For 6 crystals that contain bromine, the bulk modulus, shear modulus and mean nearest-neighbour distance were calculated with PET-MAD-S 1.6, using UPET 0.3.1, and are collected in the table.

\begin{tabular}{lrrrr}
\hline
crystal & structure & bulk modulus (GPa) & shear modulus (GPa) & mean nearest-neighbour distance (Å) \\
\hline
CuAgBr2 & R3m & 39 & 3.88 & 2.502 \\
CsScBrCl2 & P4/mmm & 35 & 19.52 & 2.813 \\
KLi3Tl2I3Br3 & Cm & 20 & 7.88 & 3.005 \\
CsGeI2Br & Pmmm & 19 & 9.63 & 3.119 \\
NaSnIBr2 & P4/mmm & 19 & 6.56 & 3.152 \\
NaAgIBr & R3m & 27 & 9.38 & 2.969 \\
\hline
\end{tabular}

The mean nearest-neighbour distance ranges from 2.502 Å for CuAgBr2 to 3.152 Å for NaSnIBr2. Where the mean nearest-neighbour distance is larger, the bulk modulus is usually lower.